In this section I turn to 6 crystals of space group P-3m1. Their densities of states near the Fermi level, as listed below, come from calculations with LDA that I carried out in GPAW. I did not relax the structures with the method used for the properties but beforehand, with PBE+D3(BJ). The mean atomic mass is derived from the formula of each crystal and not from the calculations.

\begin{tabular}{lrr}
\hline
crystal & mean atomic mass (u) & DOS within 0.2 eV of the Fermi level (states/eV per atom) \\
\hline
TaSn2Te6 & 131.55 & 0.7 \\
PtSnSe4 & 104.95 & 0.2 \\
PtSnSe2S2 & 89.31 & 0.1 \\
ZrPtSe2S2 & 84.73 & 0.1 \\
ZrTiSe4 & 75.83 & 0.2 \\
B2TeS2 & 42.67 & 0.3 \\
\hline
\end{tabular}

The 3 crystals that contain platinum have a mean density of states near the Fermi level of 0.1 states/eV per atom, the others one of 0.4 states/eV per atom. For these crystals, density of states near the Fermi level and mean atomic mass seem to vary independently of one another.